Calculations with PBEsol in the unnamed code provide the mean nearest-neighbour distance, band gap and surface energy of 17 films that contain calcium, which are given in the table below.

| crystal | crystal structure | film | mean nearest-neighbour distance (Å) | band gap (eV) | surface energy (J/m²) |
|---|---|---|---|---|---|
| CaMg2Sb2(10-11) | P-3m1 | 10.6 Å | 2.8501 | 0.92 | 0.80 |
| CaAgSb(010) | Pnma | 4.6 Å | 2.8235 | 0.52 | 0.82 |
| CaGa2(10-10) | P6_3/mmc | 7.7 Å | 2.8122 | 0.00 | 1.46 |
| Ca3Ag3SbAs2(10-10) | P-62m | 6.2 Å | 2.7316 | 0.00 | 1.03 |
| Sr2Ca2BiSbO(100) | I4mm | 7.1 Å | 2.7193 | 0.00 | 0.96 |
| Sr2Ca2Bi2O(100) | Imm2 | 7.2 Å | 2.6913 | 0.00 | 0.80 |
| Ca4Bi2O(100) | I4/mmm | 7.0 Å | 2.6774 | 0.00 | 0.95 |
| CaRu4Sn6(001) | I-42m | 9.8 Å | 2.6570 | 0.00 | 1.54 |
| Ca4As2O(100) | I4/mmm | 11.2 Å | 2.5364 | 0.00 | 0.99 |
| CaZnNiP2(100) | I-4m2 | 5.8 Å | 2.4109 | 0.00 | 0.98 |
| CaFe2P2(100) | I4/mmm | 3.8 Å | 2.3320 | 0.00 | 1.98 |
| CaRuO3(100) | Pnma | 11.1 Å | 2.0095 | 0.00 | 1.39 |
| Ca2CuO3(100) | Immm | 4.8 Å | 1.9748 | 0.00 | 1.72 |
| Ca2Ti2MnO8(110) | C2/m | 10.4 Å | 1.9166 | 1.78 | 0.96 |
| CaWO4(101) | I4_1/a | 9.5 Å | 1.8754 | 4.31 | 0.62 |
| CaMoO4(101) | I4_1/a | 9.5 Å | 1.8622 | 3.67 | 0.59 |
| CaPdBN(100) | P4/nmm | 5.6 Å | 1.8132 | 0.00 | 1.45 |

The highest surface energy is found for CaFe2P2(100) and the lowest for CaMoO4(101). As the surface energy increases, the band gap mostly decreases.

Compare Ca2Ti2MnO8(110) with Sr2Ca2Bi2O(100). The surface energy is higher for Ca2Ti2MnO8(110) (0.96 J/m², against 0.80 J/m²), while the band gap of Ca2Ti2MnO8(110) is larger (1.78 eV, against 0.00 eV). The surface energy of Ca4Bi2O(100), 0.95 J/m², lies close to that of Ca2Ti2MnO8(110), 0.96 J/m². The band gap, however, is 0.00 eV for Ca4Bi2O(100) and 1.78 eV for Ca2Ti2MnO8(110).